For 15 films that contain gallium, the table lists ionisation energy and band gap as calculated at the revPBE level in GPAW. Structural relaxation was done separately, with PBE, before these runs.

```
crystal          crystal structure                    film  ionisation energy (eV)  band gap (eV)
GaSb(110)              zinc blende                  13.2 Å                   4.272            0.5
GaInAsN(11-20)                P3m1                   5.6 Å                   4.631            0.3
GaInSbAs(11-20)                R3m                   8.8 Å                   4.666            0.8
GaAlSb2(11-20)                 R3m                   4.4 Å                   4.724            1.3
GaInAsP(11-20)                 R3m                   8.3 Å                   5.070            1.3
AlGa2P2N(100)                 Imm2                   3.6 Å                   5.127            1.2
GaP(10-10)                wurtzite                  13.5 Å                   5.134            1.5
Ga3As2P(100)                  Imm2                   4.0 Å                   5.173            1.8
Al2GaAs3(100)                    –  8 Å, As at the surface                   5.178            1.2
AlGaAsN(11-20)                 R3m                   3.5 Å                   5.223            2.2
AlGa2N3(010)                  Imm2                   4.8 Å                   5.227            1.3
GaPSe4(100)                    I-4                   6.0 Å                   5.356            1.6
AlGaSbP(11-20)                P3m1                   4.1 Å                   5.364            1.7
Al4GaAs2P3(100)               Imm2                   7.9 Å                   5.463            1.4
AlGa4P5(100)                  Imm2                   3.9 Å                   5.654            2.1
```

I see a general tendency for band gap and ionisation energy to increase together. The tendency does not hold for Ga3As2P(100) and Al4GaAs2P3(100). Although Ga3As2P(100) has the larger band gap, 1.8 eV compared with 1.4 eV, its ionisation energy of 5.173 eV is lower than the 5.463 eV of Al4GaAs2P3(100). Mean ionisation energy: 4.756 eV for the 4 crystals that contain antimony, 5.203 eV for the rest. I find the largest value of ionisation energy for AlGa4P5(100), 5.654 eV, and the smallest for GaSb(110), 4.272 eV.